## The mean nearest-neighbour distance, formation energy and band gap of crystals of space group R3

Using WC in SIESTA, we calculated the mean nearest-neighbour distance, formation energy and band gap of 8 crystals of space group R3, and the results are collected in the table below. The mean atomic mass needs no calculation of this kind, as it follows from the formula alone.

| crystal | mean nearest-neighbour distance (Å) | formation energy (eV/atom) | band gap (eV) | mean atomic mass (u) |
|---|---|---|---|---|
| ScAlGa2O6 | 1.932 | -2.735 | 3.89 | 30.7 |
| HfZn2SiO6 | 1.866 | -2.473 | 3.51 | 43.3 |
| HfZn2GeO6 | 1.952 | -2.155 | 3.02 | 47.8 |
| HfZn2SnO6 | 2.016 | -2.159 | 2.55 | 52.4 |
| Sc2AlBiO6 | 2.017 | -2.949 | 2.45 | 42.2 |
| AlGa2InO6 | 1.943 | -2.129 | 2.42 | 37.7 |
| Na7Pt4Sb | 2.751 | 0.062 | 0.00 | 88.6 |
| Pt4Bi7Sb | 2.765 | -0.195 | 0.00 | 197.1 |

The series HfZn2SiO6 3.51 eV, HfZn2GeO6 3.02 eV, HfZn2SnO6 2.55 eV shows the band gap decreasing steadily as one element is swapped for the next one down its group. The mean nearest-neighbour distance and the band gap pull in opposite directions for most of these crystals, a larger mean nearest-neighbour distance generally coming with a smaller band gap. One pair that breaks the pattern is HfZn2SnO6 and AlGa2InO6. Although HfZn2SnO6 has a larger mean nearest-neighbour distance (2.016 Å, compared with 1.943 Å for AlGa2InO6), its band gap is larger (2.55 eV, compared with 2.42 eV). The 3 crystals that contain zinc have a mean band gap of 3.03 eV, against 1.75 eV for the rest.